## Table of longitudinal speed of sound, transverse speed of sound and formation energy for crystals of space group Pmmm

Below are 13 crystals of space group Pmmm with their longitudinal speed of sound, transverse speed of sound and formation energy, each calculated with MACE-MPA-0 using MACE 0.3.16.

```
crystal,longitudinal speed of sound (km/s),transverse speed of sound (km/s),formation energy (eV/atom)
HfSi2GeO8,8.139,4.7,-2.595
TaNbO4,6.539,3.1,-2.681
FeNi2,6.024,3.2,-0.048
Co3Cu2Ru,5.622,2.9,0.213
TaCoIrRu,5.601,3.0,-0.372
NiPd3Si8,5.520,1.9,-0.215
MnFeCo5Pt,5.316,2.8,-0.041
Ni2CuSn,4.935,2.6,-0.111
MnCu3,4.813,2.4,0.073
ZrHfSiGe,4.809,2.2,-0.518
TaRu2W,4.764,2.2,-0.071
NbCoCuAg,4.676,2.0,0.246
AlCu2Au,4.029,1.8,-0.183
```

At 8.139 km/s, the longitudinal speed of sound of HfSi2GeO8 is the highest in the table. The lowest longitudinal speed of sound belongs to AlCu2Au, with 4.029 km/s. As a rule, the transverse speed of sound is higher where the longitudinal speed of sound is higher, with some exceptions. Against the trend, the transverse speed of sound of NiPd3Si8 is lower than that of MnCu3, 1.9 km/s against 2.4 km/s, although its longitudinal speed of sound is higher, 5.520 km/s against 4.813 km/s. A mean longitudinal speed of sound of 4.815 km/s holds for the 5 crystals that contain copper, against 5.839 km/s for the rest.